## Values of band gap and electron affinity in films with (10-10) faces

This entry gives the calculated band gap and electron affinity for 11 films with (10-10) faces, obtained with HSE06 in VASP 6.6.1. The calculations use crystal structures relaxed beforehand with another method, PBEsol.

| crystal | crystal structure | film | band gap (eV) | electron affinity (eV) |
|---|---|---|---|---|
| InN(10-10) | wurtzite | 9.2 Å | 1.0 | 4.655 |
| SiGe5C6(10-10) | P31m | 14.3 Å | 0.7 | 4.132 |
| ScAlN2(10-10) | R-3m | 5.3 Å | 1.2 | 3.845 |
| InSb(10-10) | wurtzite | 15.9 Å | 1.0 | 3.825 |
| Mg2ZnO3(10-10) | P-3m1 | 7.8 Å | 1.2 | 3.799 |
| Ge3Sn(10-10) | P-3m1 | 10.8 Å, H-capped | 1.0 | 3.694 |
| Zn3Te2Se(10-10) | – | 11 Å, Se at the surface | 2.5 | 3.413 |
| Zn3TeSe2(10-10) | – | 10 Å, Te at the surface | 2.1 | 3.230 |
| ZnBe3Cd2Te3Se3(10-10) | P31m | 6.1 Å | 2.9 | 3.223 |
| CuI(10-10) | wurtzite | 14.5 Å | 2.9 | 2.638 |
| BN(10-10) | wurtzite | 13.2 Å | 5.3 | 2.043 |

The band gap and the electron affinity mostly run in opposite directions: a larger band gap usually comes with a smaller electron affinity. ScAlN2(10-10) runs against this trend. Its band gap is larger than that of Ge3Sn(10-10) (1.2 eV against 1.0 eV), yet its electron affinity is larger (3.845 eV against 3.694 eV). No crystal here exceeds BN(10-10) in band gap (5.3 eV), and none falls below SiGe5C6(10-10) (0.7 eV).